**Crystals that contain barium: calculated effective electron mass, effective hole mass and band gap**

This screening covered 14 crystals that contain barium. Their effective electron mass, effective hole mass and band gap were computed with rSCAN in VASP 6.6.1 and are collected in the table.

| crystal | structure | electron mass (mₑ) | hole mass (mₑ) | band gap (eV) |
|---|---|---|---|---|
| Ba2LaSbO6 | R-3 | 0.7 | 7.4 | 4.870 |
| BaW2PbO8 | I-4 | 1.2 | 2.8 | 4.002 |
| BaZrAl2O6 | P4/mmm | 0.7 | 1.9 | 2.100 |
| BaHf2PbO6 | Amm2 | 0.9 | 1.6 | 4.220 |
| Ba2ZrSnO6 | P4/mmm | 0.3 | 1.4 | 2.974 |
| BaSrZr2O6 | R3m | 0.5 | 1.3 | 3.801 |
| BaCl2 | fluorite | 1.0 | 1.2 | 6.066 |
| BaSrTi2O6 | P4mm | 0.6 | 1.2 | 2.191 |
| BaZrGa2O6 | P4/mmm | 0.7 | 1.2 | 1.917 |
| BaSrTi2O6 | R3m | 0.8 | 1.2 | 2.411 |
| BaSc2ZrO6 | P4/mmm | 0.8 | 1.0 | 1.607 |
| Ba2SbCl | R-3m | 0.4 | 0.7 | 1.111 |
| BaSe | rock salt | 0.4 | 0.5 | 2.352 |
| BaCa2PbBiSbS | I4mm | 0.3 | 0.3 | 0.597 |

There is a general trend for the band gap and the effective hole mass to rise together, although it does not hold for every crystal. The rule does not hold for every pair. Although BaCl2 has the larger band gap (6.066 eV, compared with 2.100 eV for BaZrAl2O6), its effective hole mass of 1.2 mₑ is smaller than the 1.9 mₑ of BaZrAl2O6. The band gap ranges from 0.597 eV for BaCa2PbBiSbS to 6.066 eV for BaCl2.